Calculated maximum zone-centre phonon frequency without LO shift, density and minimum optical phonon frequency of crystals of two elements

The table below lists the maximum zone-centre phonon frequency without LO shift, density and minimum optical phonon frequency of 7 crystals of two elements, as I calculated them with EAM in LAMMPS.

| crystal | structure | max. phonon at Γ, no LO shift (cm⁻¹) | density (g/cm³) | min. optical phonon at Γ (cm⁻¹) |
|---|---|---|---|---|
| Al2Co | P-3m1 | 341.36 | 4.7 | 172 |
| Co2Ag | I4/mcm | 295.81 | 8.6 | −99 |
| TiMo3 | Cmmm | 292.49 | 8.7 | 102 |
| AgW6 | Fmmm | 232.36 | 17.7 | 41 |
| Co2Ag3 | R-3m | 230.36 | 9.9 | 55 |
| NiAg | P4/mmm | 222.61 | 9.5 | 148 |
| Ag2Au | CdI2 type | 149.33 | 13.5 | 54 |

The density and the maximum zone-centre phonon frequency without LO shift tend to move in opposite directions, with some exceptions. I note AgW6 and NiAg as one departure from the rule. The density of AgW6 (17.7 g/cm³) is higher than that of NiAg (9.5 g/cm³), and still its maximum zone-centre phonon frequency without LO shift, 232.36 cm⁻¹, is higher than 222.61 cm⁻¹. I list imaginary phonon frequencies as negative numbers in this table. Wherever one appears, the structure is not stable in the form given.